The table below lists the mean nearest-neighbour distance and surface energy of 13 films with (0001) faces, all calculated with MEAM in LAMMPS.

| crystal | crystal structure | film | mean nearest-neighbour distance (Å) | surface energy (J/m²) |
|---|---|---|---|---|
| MnFe2(0001) | CdI2 type | 4.9 Å | 2.3987 | 2.0 |
| Al3Ni2(0001) | P-3m1 | 4.9 Å | 2.4170 | 1.2 |
| CoNi2(0001) | CdI2 type | 6.0 Å | 2.4536 | 1.6 |
| Ni(0001) | hcp | 18.1 Å | 2.4781 | 1.5 |
| MnFe2Ni9(0001) | P-3m1 | 18.2 Å | 2.4866 | 1.8 |
| TiNi3(0001) | P6_3/mmc | 14.4 Å | 2.5072 | 2.1 |
| CoCu2(0001) | P-3m1 | 6.3 Å | 2.5263 | 1.2 |
| Cu(0001) | hcp | 16.5 Å | 2.5323 | 1.2 |
| Rh(0001) | hcp | 4.3 Å | 2.6818 | 2.5 |
| TiPd3(0001) | P6_3/mmc | 6.8 Å | 2.7412 | 2.0 |
| Ag(0001) | P6_3/mmc | 7.0 Å | 2.8418 | 0.8 |
| Ti(0001) | hcp | 6.9 Å | 2.9092 | 2.1 |
| Li(0001) | hcp | 12.7 Å | 3.0393 | 0.4 |

Of all entries, Li(0001) shows the largest mean nearest-neighbour distance and MnFe2(0001) the smallest. The mean nearest-neighbour distance does not follow the surface energy in any recognizable way across these crystals.